So what's in the table: 9 crystals of four elements, with formation energy and volume per atom for each, worked out using PBE+D3(BJ) in VASP.

<table>
<tr><th>crystal</th><th>structure</th><th>formation energy (eV/atom)</th><th>volume per atom (Å³)</th></tr>
<tr><td>YTaBr2Cl6</td><td>P1</td><td>−1.69</td><td>29.32</td></tr>
<tr><td>Sc3BiTe4Se2</td><td>R3m</td><td>−1.06</td><td>28.02</td></tr>
<tr><td>Nb2Bi2Te3Se5</td><td>Pm</td><td>−0.36</td><td>27.74</td></tr>
<tr><td>Zr2Hf3Te4Se6</td><td>P3m1</td><td>−1.14</td><td>25.96</td></tr>
<tr><td>GaAuTeSe</td><td>R3m</td><td>−0.08</td><td>25.02</td></tr>
<tr><td>LaBiSe2O</td><td>P4/nmm</td><td>−1.78</td><td>24.68</td></tr>
<tr><td>ScVTe2Se2</td><td>P-6m2</td><td>−0.69</td><td>23.07</td></tr>
<tr><td>ZrPt3Se2S6</td><td>P3m1</td><td>−0.73</td><td>19.20</td></tr>
<tr><td>TaReW2S8</td><td>P-6m2</td><td>−0.85</td><td>17.73</td></tr>
</table>

Of all the crystals listed, YTaBr2Cl6 comes out with the largest volume per atom, 29.32 Å³, while TaReW2S8 has the smallest, 17.73 Å³. If you try to line up formation energy against volume per atom here, no pattern really shows up. Of the crystals listed, 3 contain bismuth. Their volume per atom averages 26.81 Å³, against 23.38 Å³ for the remaining ones.